### Elastic constant C33 and Debye temperature in a set of crystals of space group I4/mcm

The table gives calculated elastic constant C33 and Debye temperature for 8 crystals of space group I4/mcm. The calculations were done in VASP 6.6.1 at the PBEsol level.

\begin{tabular}{lrr}
\hline
crystal & C33 (GPa) & elastic Debye temperature (K) \\
\hline
InTlTe2 & 62.28 & 150.70 \\
Zr2Fe & 206.64 & 267.69 \\
Sc2Fe & 155.68 & 283.87 \\
GaTlSe2 & 91.96 & 171.71 \\
AlTlSe2 & 97.30 & 182.94 \\
Al5Cu & 161.15 & 444.33 \\
InTlSe2 & 78.85 & 157.57 \\
PdSi2 & 231.55 & 336.78 \\
\hline
\end{tabular}

In general, the elastic constant C33 and the Debye temperature go up together, although not in every case. This does not hold for Zr2Fe and Sc2Fe, though: the elastic constant C33 of Zr2Fe is higher (206.64 GPa compared with 155.68 GPa), yet its Debye temperature is lower than that of Sc2Fe (267.69 K compared with 283.87 K).